### On the surface energy and minimum direct gap of films that contain cadmium

For 10 films that contain cadmium, the surface energy and minimum direct gap were calculated with PBE, using VASP 6.6.1. The results are collected in the following table.

| crystal | crystal structure | film | surface energy (J/m²) | minimum direct gap (eV) |
|---|---|---|---|---|
| Zn2CdO3(010) | Imm2 | 10.2 Å | 0.81 | 0.8 |
| MgCdSe2(10-10) | P6_3mc | 11.2 Å | 0.41 | 1.2 |
| CdZnS2(10-10) | P6_3mc | 10.4 Å | 0.40 | 1.2 |
| Zn4CdS5(100) | I-4m2 | 7.8 Å | 0.38 | 2.1 |
| CdS(110) | zinc blende | 14.6 Å | 0.35 | 1.4 |
| K2CdSiSe4(100) | I-4 | 3.8 Å | 0.26 | 1.6 |
| Zn2Cd3TeSe4(010) | Cm | 8.6 Å | 0.24 | 1.5 |
| CdHgS2(11-20) | P3m1 | 8.4 Å | 0.22 | 1.3 |
| CdHg4S5(100) | I-4m2 | 8.5 Å | 0.19 | 0.8 |
| CdSiN2(11-20) | R3m | 9.5 Å | 0.17 | 0.4 |

Between the minimum direct gap and the surface energy, no clear relation could be made out for these crystals.